**Computed effective hole mass, volume per atom and effective electron mass for crystals that contain indium**

We calculated the effective hole mass, volume per atom and effective electron mass of 6 crystals that contain indium with PBEsol, using VASP, and collect the results here.

\begin{tabular}{lrrrr}
\hline
crystal & structure & hole mass (mₑ) & volume per atom (Å³) & electron mass (mₑ) \\
\hline
ScInN2 & Amm2 & 0.7 & 11.92 & 0.34 \\
Al2GaIn2N5 & C2 & 0.5 & 12.44 & 0.17 \\
YSc3AlInN6 & Pmm2 & 0.4 & 11.60 & 0.35 \\
Ga3InB2P6 & C2 & 0.3 & 17.46 & 0.48 \\
AlGaInP3 & Cm & 0.2 & 21.83 & 0.15 \\
Ga3InHg2Se8 & C2 & 0.2 & 26.26 & 0.10 \\
\hline
\end{tabular}

Of all the crystals listed, Ga3InHg2Se8 has the largest volume per atom (26.26 Å³) and YSc3AlInN6 the smallest (11.60 Å³). Crystals with a larger effective hole mass mostly have a smaller volume per atom, though the trend is not strict. Compare ScInN2 and YSc3AlInN6. The effective hole mass is larger for ScInN2 (0.7 mₑ against 0.4 mₑ), but the volume per atom of ScInN2 is larger (11.92 Å³ against 11.60 Å³), contrary to the trend. If we split the table, the 3 crystals that contain nitrogen come to a mean volume per atom of 11.99 Å³, compared with 21.85 Å³ for the remaining ones.